## Data set: crystals of space group P-4m2 that contain palladium and their net spin moment per atom and lattice parameter c

The table lists 10 crystals of space group P-4m2 that contain palladium together with their net spin moment per atom and lattice parameter c. All values were calculated with PBEsol in GPAW 26.7.0.

```
crystal        net moment per atom (μB)   c (Å)
Fe2Co3Pd3                         1.480  7.2868
Mn2AgPdAs2                        1.325  6.4958
FeCo2Ni4Pd                        1.112  7.0344
MnCoNi3Pd3                        1.056  7.4113
AlFeCo3Pd3                        1.024  7.2268
MnCoPd3Pt3                        0.937  7.7273
MnCoCu3Pd3                        0.821  7.4263
AlFeNi3Pd3                        0.641  7.3883
AlFeCu3Pd3                        0.450  7.6019
Ti2MnAl2FePd2                     0.104  6.0077
```

For MnCoPd3Pt3 the lattice parameter c is 7.7273 Å, the largest value in the table. For Ti2MnAl2FePd2 it is 6.0077 Å, the smallest value. Does the lattice parameter c follow the net spin moment per atom? For these crystals, no clear pattern emerges. Split the table into two groups. The 6 crystals that contain cobalt have a mean lattice parameter c of 7.3521 Å. The others have a mean of 6.8734 Å. Not every crystal in this list may be possible to make. Calculations of this kind do not answer that question. Some exist only on paper.